# Crystals of two elements: density and mean nearest-neighbour distance

Below are 9 crystals of two elements with their density and mean nearest-neighbour distance. The values come from calculations with PET-OMAD-S, run in UPET. The mean atomic mass comes from the formula, not from the calculations.

| crystal | mean atomic mass (u) | density (g/cm³) | mean nearest-neighbour distance (Å) |
|---|---|---|---|
| InSb (Pmmn) | 118.29 | 7.374 | 3.00 |
| TaSi2 (P6/mmm) | 79.04 | 9.061 | 2.56 |
| InS (Pnnm) | 73.44 | 5.288 | 2.52 |
| Al3Pb (Cu3Au type) | 72.04 | 5.851 | 3.07 |
| AlIn (R-3m) | 70.90 | 5.546 | 3.06 |
| SiGe15 (P3m1) | 69.85 | 5.139 | 2.44 |
| Al2Sn (Immm) | 57.56 | 4.790 | 2.90 |
| MgZn (R-3m) | 44.84 | 4.194 | 2.85 |
| TiB (Pnma) | 29.34 | 4.683 | 2.07 |

Crystals with a higher mean atomic mass mostly have a higher density. InSb is an exception. Its mean atomic mass is higher than that of TaSi2 (118.29 u against 79.04 u). But its density is lower: 7.374 g/cm³ against 9.061 g/cm³. Why is InSb less dense than TaSi2 although its atoms are heavier? Its atoms take more room: 26.636 Å³ against 14.485 Å³. Density is mean atomic mass over volume per atom, so this decides it. The largest value of the density is 9.061 g/cm³, for TaSi2. The smallest is 4.194 g/cm³, for MgZn.